Computed mean nearest-neighbour distance, band gap and work function for films with (11-20) faces

The mean nearest-neighbour distance, band gap and work function reported here for 8 films with (11-20) faces are calculated values. They were obtained with the unnamed plane-wave code, using r2SCAN+rVV10.

| crystal | crystal structure | film | mean nearest-neighbour distance (Å) | band gap (eV) | work function (eV) |
|---|---|---|---|---|---|
| LiOsO3(11-20) | R-3c | 5.1 Å | 1.86 | 0.00 | 5.116 |
| LiNiSO(11-20) | P3m1 | 4.5 Å | 1.97 | 0.00 | 5.206 |
| MoGeO2(11-20) | R-3m | 4.2 Å | 2.05 | 0.00 | 3.838 |
| NbN(11-20) | WC type | 11.7 Å | 2.17 | 0.00 | 4.232 |
| Ta2BP(11-20) | R-3m | 10.0 Å | 2.28 | 0.00 | 4.509 |
| LaY4N5(11-20) | R-3m | 5.3 Å | 2.33 | 0.00 | 2.670 |
| Al3Ni2(11-20) | P-3m1 | 6.0 Å | 2.39 | 0.00 | 4.816 |
| AuPt(11-20) | WC type | 9.7 Å | 2.69 | 0.00 | 5.238 |

With 2.69 Å, AuPt(11-20) has the largest mean nearest-neighbour distance of all crystals in the table, whereas the mean nearest-neighbour distance of LiOsO3(11-20) is smallest, at 1.86 Å. The work function does not follow the mean nearest-neighbour distance in any clear way for these crystals.